**Crystals that contain cobalt, computed longitudinal speed of sound and density**

Listed here are 11 crystals that contain cobalt together with their longitudinal speed of sound and density, each calculated with PET-OMat-S in UPET.

| crystal | longitudinal speed of sound (km/s) | density (g/cm³) |
|---|---|---|
| CoPdPt (Imm2) | 4.40 | 14.115 |
| FeCoNi2Pt4 (Pmmm) | 4.42 | 15.909 |
| Co2Cu4Ag (C2/m) | 4.75 | 9.124 |
| FeCoNi (Pmm2) | 4.95 | 8.678 |
| CoPd3Si3Ge (Pm) | 5.40 | 7.614 |
| TiMnCo4Sn2 (P4/mmm) | 5.46 | 8.657 |
| Co2NiCu (P3m1) | 5.56 | 9.021 |
| Co7Cu (Cmm2) | 5.64 | 9.041 |
| Zr3CoNi4Si4 (Pm) | 6.14 | 6.678 |
| Fe2Co3NiO8 (R-3m) | 7.04 | 5.643 |
| Ca2TiCoO6 (P4/mmm) | 7.96 | 4.248 |

On the whole, the longitudinal speed of sound is lower where the density is higher, though the tendency is not strict. Co7Cu and CoPd3Si3Ge run against this tendency. Co7Cu has the higher density of the two (9.041 g/cm³ against 7.614 g/cm³), yet its longitudinal speed of sound is higher (5.64 km/s against 5.40 km/s). The longitudinal speed of sound ranges from 4.40 km/s for CoPdPt to 7.96 km/s for Ca2TiCoO6.